This table holds the calculated elastic constant C44, bulk modulus, shear modulus and maximum zone-centre phonon frequency without LO shift of 10 crystals that contain strontium. The calculations were done in the unnamed code at the PBEsol level.

| crystal | structure | C44 (GPa) | bulk modulus (GPa) | shear modulus (GPa) | max. phonon at Γ, no LO shift (cm⁻¹) |
|---|---|---|---|---|---|
| SrGeF6 | Fm-3m | 7.17 | 54 | 21 | 635.39 |
| RbSr2AsBr2 | P-6m2 | 12.99 | 25 | 14 | 179.59 |
| SrAlGaS4 | P4/nbm | 21.48 | 39 | 24 | 478.72 |
| Sr6SiSN2 | P4/mmm | 25.57 | 49 | 33 | 438.68 |
| SrPdP | P6_3/mmc | 33.33 | 83 | 35 | 316.65 |
| SrGa3Pt | I4mm | 35.14 | 78 | 32 | 207.34 |
| SrMnSeO6 | P312 | 46.13 | 116 | 56 | 699.38 |
| SrFeO2 | P4/mmm | 69.56 | 114 | 79 | 499.97 |
| BaSrHfTiO6 | P4_2/mmc | 100.51 | 176 | 110 | 849.05 |
| SrZrAl2O6 | P4/mmm | 148.54 | 205 | 142 | 830.26 |

The highest maximum zone-centre phonon frequency without LO shift in the table belongs to BaSrHfTiO6, with 849.05 cm⁻¹, and the lowest to RbSr2AsBr2, with 179.59 cm⁻¹. On the whole, a higher bulk modulus tends to come with a higher maximum zone-centre phonon frequency without LO shift.

SrGa3Pt and SrAlGaS4 go against this tendency. With a bulk modulus of 78 GPa, SrGa3Pt is above SrAlGaS4 (39 GPa), while the maximum zone-centre phonon frequency without LO shift of SrGa3Pt, 207.34 cm⁻¹, is lower than that of SrAlGaS4, 478.72 cm⁻¹. The mean maximum zone-centre phonon frequency without LO shift is 719.66 cm⁻¹ for the 4 crystals that contain oxygen and 376.06 cm⁻¹ for all others.